Here are the minimum direct gap, ionisation energy and electron affinity of 15 films with (110) faces, as obtained from HSE06@PBE calculations with GPAW. Before these calculations, the structures had been relaxed with PBE.

| crystal | crystal structure | film | minimum direct gap (eV) | ionisation energy (eV) | electron affinity (eV) |
|---|---|---|---|---|---|
| LiBO2(110) | I-42d | 7.4 Å | 7.299 | 7.9 | 0.835 |
| HfSiO4(110) | I4_1/amd | 11.7 Å | 6.268 | 9.2 | 2.911 |
| SiO2(110) | rutile | 12.0 Å | 5.886 | 9.4 | 3.481 |
| LaOF(110) | half-Heusler | 6.1 Å | 4.910 | 5.6 | 0.834 |
| BN(110) | – | 9 Å, B at the surface | 4.242 | 7.6 | 3.808 |
| SiC(110) | zinc blende | 6.2 Å, H-capped | 3.448 | 5.8 | 2.328 |
| MgSiN2(110) | I-42d | 4.9 Å | 3.417 | 5.9 | 2.728 |
| SnO2(110) | I-42d | 8.3 Å | 3.122 | 9.4 | 6.309 |
| AlP(110) | zinc blende | 9.7 Å | 2.052 | 6.2 | 4.451 |
| BaTe(110) | rock salt | 22.6 Å | 2.023 | 4.4 | 2.446 |
| SnSe2(110) | I-42d | 17.8 Å | 2.001 | 6.8 | 4.793 |
| GaP(110) | zinc blende | 5.8 Å | 1.601 | 5.9 | 4.715 |
| GaAs(110) | – | 10 Å, As at the surface | 1.506 | 5.3 | 3.884 |
| In2SbP(110) | – | 9 Å, P at the surface | 0.805 | 5.1 | 4.342 |
| Ba2AgSb(110) | Heusler | 14.8 Å | 0.769 | 3.1 | 2.487 |

There is a tendency for the minimum direct gap to be larger where the ionisation energy is higher. SnSe2(110) has a higher ionisation energy than LaOF(110) (6.8 eV vs. 5.6 eV), yet the minimum direct gap of SnSe2(110) is smaller: 2.001 eV vs. 4.910 eV. The comparison of SnO2(110) with BN(110) likewise goes against the trend. The ionisation energy of SnO2(110) is higher (9.4 eV vs. 7.6 eV), yet the minimum direct gap of SnO2(110) is smaller (3.122 eV vs. 4.242 eV).